For 8 crystals that contain oxygen, the band gap and density given here were computed with PBEsol, using the unnamed plane-wave code.

| crystal | structure | band gap (eV) | density (g/cm³) |
|---|---|---|---|
| Na3NbO8 | I-42m | 2.75 | 3.24 |
| Sc5InO9 | Cm | 3.33 | 4.79 |
| Mg2CdO3 | P2_1/m | 1.92 | 5.46 |
| Zr4SeO7 | Pmm2 | 1.16 | 5.71 |
| ZnCu2O4 | I4_1/a | 0.00 | 5.98 |
| LaGdCuO4 | Cmcm | 0.00 | 7.56 |
| Mg2TaO3 | P-3m1 | 0.00 | 7.94 |
| HfVW2O8 | P2/m | 0.00 | 8.86 |

Of the crystals in the table, HfVW2O8 has the highest density, at 8.86 g/cm³, and Na3NbO8 has the lowest, at 3.24 g/cm³. Crystals with a higher density tend to have a smaller band gap, though the trend is not strict. Compare Sc5InO9 with Na3NbO8. The former has the higher density, 4.79 g/cm³ against 3.24 g/cm³, but its band gap is larger, 3.33 eV against 2.75 eV.